**Calculated density and volume per atom of crystals of space group P2_1/m**

The table lists the density and volume per atom of 18 crystals of space group P2_1/m, calculated with PBE in SIESTA. Unlike the other columns, the mean atomic mass comes from the formula, not from the calculations.

```
crystal,mean atomic mass (u),density (g/cm³),volume per atom (Å³)
Si2GeP4,36.10,2.619,22.892
ZrTiSe4,75.83,5.611,22.442
Nb2Se3,84.55,6.641,21.139
Ta2Se3,119.76,9.535,20.857
ZrTiSi2,48.82,4.915,16.492
CuPd2Sn,98.77,10.255,15.994
PbSO3,57.45,6.160,15.486
PdPtSi2,89.42,9.677,15.344
NiPtSiGe,88.62,9.947,14.795
NiMoSiGe,63.84,7.257,14.608
NiIrSiGe,87.91,10.165,14.361
NiRuSiGe,65.12,7.808,13.849
NiPdSi2,55.32,6.672,13.768
CoPdSi2,55.38,6.833,13.459
Ni2SiGe,54.53,6.907,13.109
CoNiSiGe,54.59,7.006,12.937
Al3CoNi2,42.88,5.926,12.014
Sc3InN4,38.21,5.305,11.962
```

Of these, CuPd2Sn has the highest density (10.255 g/cm³) and Si2GeP4 the lowest density (2.619 g/cm³). Crystals with a higher density mostly have a higher mean atomic mass. An exception: Ni2SiGe has a higher density than ZrTiSe4 (6.907 g/cm³ against 5.611 g/cm³), and still its mean atomic mass of 54.53 u is lower than that of ZrTiSe4, 75.83 u. ZrTiSe4 has the heavier atoms yet is the less dense of the two. The reason is that they take up more room: the volume per atom is 22.442 Å³ for ZrTiSe4 against 13.109 Å³ for Ni2SiGe. The tendency fails for CoNiSiGe and Nb2Se3 too. With 7.006 g/cm³ against 6.641 g/cm³, the density of CoNiSiGe is higher, yet its mean atomic mass, 54.59 u, is lower than the 84.55 u found for Nb2Se3. Compare the volumes per atom: 21.139 Å³ for Nb2Se3, 12.937 Å³ for CoNiSiGe. The extra room taken by each atom explains why Nb2Se3 is less dense despite its heavier atoms.

Whether all these crystals can be made is not shown by such calculations, and some of them exist only on paper.